Table of maximum shift of a host atom and defect formation energy for point defects in crystals that contain sulfur

Calculations with r2SCAN+D3(BJ)-ATM in the unnamed code gave the maximum shift of a host atom and defect formation energy of 16 point defects in crystals that contain sulfur shown in the table.

| crystal | crystal structure | defect | max. shift of a host atom (Å) | defect formation energy (eV) |
|---|---|---|---|---|
| Sc4SeS5 | – | S vacancy (site 3 of 5), sheet, cell of 29 atoms | 2.159 | 3.036 |
| Na6S5O | P31m | S vacancy (site 2 of 3), cell of 35 atoms | 1.180 | 0.514 |
| NbSnS4 | P2/m | S interstitial, cell of 25 atoms | 1.005 | 1.129 |
| Zn2Cd3Te3S2 | R3m | H interstitial, cell of 31 atoms | 0.613 | 1.237 |
| Zr2Sn2SeS7 | Cm | Sn-on-S antisite (site 2 of 5), cell of 24 atoms | 0.404 | 1.460 |
| CdS | zinc blende | H interstitial, cell of 33 atoms | 0.371 | 2.077 |
| Zn5Cd2Se2S5 | R3m | Zn vacancy (site 1 of 5), cell of 41 atoms | 0.260 | 4.502 |
| ZnS | P6_3mc | Zn interstitial, cell of 33 atoms | 0.238 | 3.519 |
| CuIrGeS4 | Imma | H interstitial, cell of 29 atoms | 0.200 | 1.430 |
| PtSnSe2S2 | P3m1 | Sn-on-Se antisite (next to 3 Pt), cell of 24 atoms | 0.176 | 1.212 |
| TaMoSe2S2 | P-6m2 | Cu interstitial, cell of 25 atoms | 0.155 | -0.285 |
| Be4CdSe2S3 | R3m | Be-on-S antisite (site 1 of 3), cell of 40 atoms | 0.124 | 7.349 |
| ZrSnSe2S2 | P3m1 | Sn-on-Se antisite (next to 3 Sn), cell of 24 atoms | 0.123 | 1.998 |
| In4SeS5 | C2 | Se-on-S antisite (site 1 of 3), cell of 40 atoms | 0.110 | 0.360 |
| ReMo3S8 | Pmm2 | S vacancy (site 1 of 4), cell of 23 atoms | 0.038 | 3.267 |
| Mo4TeSe4S3 | Cm | Se-on-S antisite (site 3 of 3), cell of 24 atoms | 0.024 | 0.495 |

Maximum shift of a host atom: maximum 2.159 Å for the S vacancy in Sc4SeS5, minimum 0.024 Å for the Se-on-S antisite in Mo4TeSe4S3. In this table, maximum shift of a host atom does not follow defect formation energy in any clear way.